### Crystals of space group Pmc2_1 compared by volume per atom and density of states near the Fermi level

This table gives volume per atom and density of states near the Fermi level for 7 crystals of space group Pmc2_1. None of these values are measured. They come from LDA calculations carried out in the unnamed code. The mean atomic mass is included for reference. It is fixed by the formula, not computed.

```json
[
  {"crystal": "CoNiGe2", "mean atomic mass (u)": 65.7, "volume per atom (Å³)": 12.550, "DOS within 0.2 eV of the Fermi level (states/eV per atom)": 0.34},
  {"crystal": "NiPtSi2", "mean atomic mass (u)": 77.5, "volume per atom (Å³)": 13.055, "DOS within 0.2 eV of the Fermi level (states/eV per atom)": 0.24},
  {"crystal": "NiIrGe2", "mean atomic mass (u)": 99.0, "volume per atom (Å³)": 13.954, "DOS within 0.2 eV of the Fermi level (states/eV per atom)": 0.31},
  {"crystal": "NiPdGe2", "mean atomic mass (u)": 77.6, "volume per atom (Å³)": 14.082, "DOS within 0.2 eV of the Fermi level (states/eV per atom)": 0.29},
  {"crystal": "NiPtGe2", "mean atomic mass (u)": 99.8, "volume per atom (Å³)": 14.286, "DOS within 0.2 eV of the Fermi level (states/eV per atom)": 0.29},
  {"crystal": "PdPtSi2", "mean atomic mass (u)": 89.4, "volume per atom (Å³)": 14.449, "DOS within 0.2 eV of the Fermi level (states/eV per atom)": 0.25},
  {"crystal": "Pt2SiGe", "mean atomic mass (u)": 122.7, "volume per atom (Å³)": 15.275, "DOS within 0.2 eV of the Fermi level (states/eV per atom)": 0.23}
]
```

Crystals with a higher mean atomic mass mostly have a larger volume per atom as well, though this is a tendency and not a strict rule. Compare NiIrGe2 with NiPdGe2. Although NiIrGe2 has the higher mean atomic mass (99.0 u versus 77.6 u), its volume per atom of 13.954 Å³ is smaller than the 14.082 Å³ of NiPdGe2.

One should expect slightly too small volumes from LDA, and therefore slightly too high densities.